### Results for crystals of two elements: maximum atomic spin moments

The table lists the maximum atomic spin moments of 9 crystals of two elements, calculated with vdW-DF-cx in VASP. Structural relaxation had been carried out beforehand with PBEsol, and those structures were used without change. Unlike the other columns, the mean atomic mass was derived from the chemical formula rather than from the calculations.

```
crystal        max. spin moment of an atom (μB)  mean atomic mass (u)
Cr2O3 (R-3c)                                2.6                  30.4
AlFe3 (Fm-3m)                               2.3                  48.6
YFe3 (R-3m)                                 1.9                  64.1
CoCu (Cmmm)                                 1.6                  61.2
YCo3 (R-3m)                                 1.4                  66.4
VO2 (rutile)                                1.0                  27.6
AlCo (R-3m)                                 0.6                  43.0
Co2Ge (Pnma)                                0.5                  63.5
Cr3Si (Fm-3m)                               0.5                  46.0
```

No clear relation between the maximum atomic spin moment and the mean atomic mass was found in this table.